For 11 crystals that contain gallium, the volume per atom and formation energy were calculated with PBE, using Quantum ESPRESSO, and are given below. The mean atomic mass in the table was not a result of the calculations but followed from the formula.

\begin{tabular}{lrrr}
\hline
crystal & mean atomic mass (u) & volume per atom (Å³) & formation energy (eV/atom) \\
\hline
Ga2O3 (C2/m) & 37.49 & 10.958 & -1.822 \\
Sc6GaN7 (R-3m) & 31.25 & 11.228 & -1.639 \\
Y2GaN3 (P-3m1) & 48.26 & 13.052 & -1.067 \\
Zr6Ga2Pt (P-62m) & 97.99 & 20.774 & -0.557 \\
V4Ga2PN (P-6m2) & 48.52 & 13.297 & -0.529 \\
Ga4As3P (Cm) & 66.83 & 22.980 & -0.362 \\
Ga4SbAs3 (P-43m) & 78.18 & 25.310 & -0.281 \\
AlGa3Sb3P (Cm) & 79.05 & 27.421 & -0.203 \\
GaIn2N3 (Cmc2\_1) & 56.90 & 14.462 & -0.065 \\
Y2GaH9 (P-3m1) & 21.38 & 15.844 & -0.048 \\
GaSbN2 (P3m1) & 54.87 & 16.902 & 0.252 \\
\hline
\end{tabular}

Crystals with a higher mean atomic mass mostly had a larger volume per atom as well. Y2GaN3 and Y2GaH9 went against this. With a mean atomic mass of 48.26 u, Y2GaN3 exceeded Y2GaH9, at 21.38 u, yet the volume per atom of Y2GaN3 was 13.052 Å³ and thus smaller than the 15.844 Å³ of Y2GaH9. No crystal in the table had a volume per atom above that of AlGa3Sb3P, which was 27.421 Å³, or below that of Ga2O3, which was 10.958 Å³. The 3 crystals that contain antimony had a mean volume per atom of 23.211 Å³, the others one of 15.324 Å³. As is usual for PBE, the calculated volumes tend to be slightly larger than measured ones, so the densities are slightly low.